Films with (10-11) faces compared by ionisation energy, electron affinity and band gap

Below are 8 films with (10-11) faces. The ionisation energy, electron affinity and band gap shown for them are HSE06@PBE results from GPAW 26.7.0. The atoms were not relaxed in these runs. That step had been done before, with PBEsol.

```
crystal          crystal structure              film  ionisation energy (eV)  electron affinity (eV)  band gap (eV)
Al2O3(10-11)                  R-3c             3.9 Å                     8.4                    3.21          5.174
Li2SnN2(10-11)               P-3m1            10.0 Å                     3.9                    2.05          1.893
AlGaO3(10-11)                  R-3            12.1 Å                     8.4                    3.89          4.541
SrSb2O6(10-11)               P-31m            14.0 Å                     8.2                    4.24          3.950
Ga2O3(10-11)                  R-3c             6.2 Å                     9.1                    4.70          4.446
C(10-11)                       R-3  10.3 Å, H-capped                     4.6                    0.79          3.801
La2O3(10-11)                 P-3m1            11.8 Å                     3.1                    0.98          2.164
SrCd2As2(10-11)              P-3m1            10.2 Å                     4.2                    2.94          1.253
```

In the table, Ga2O3(10-11) has the largest electron affinity. That value is 4.70 eV. At the other end sits C(10-11), with 0.79 eV. The ionisation energy and the electron affinity tend to move together. A higher ionisation energy usually comes with a larger electron affinity. There can be exceptions. Not every pair follows this. For C(10-11), the ionisation energy is 4.6 eV, above the 3.9 eV of Li2SnN2(10-11). But the electron affinity of C(10-11) is 0.79 eV, which is smaller than the 2.05 eV of Li2SnN2(10-11).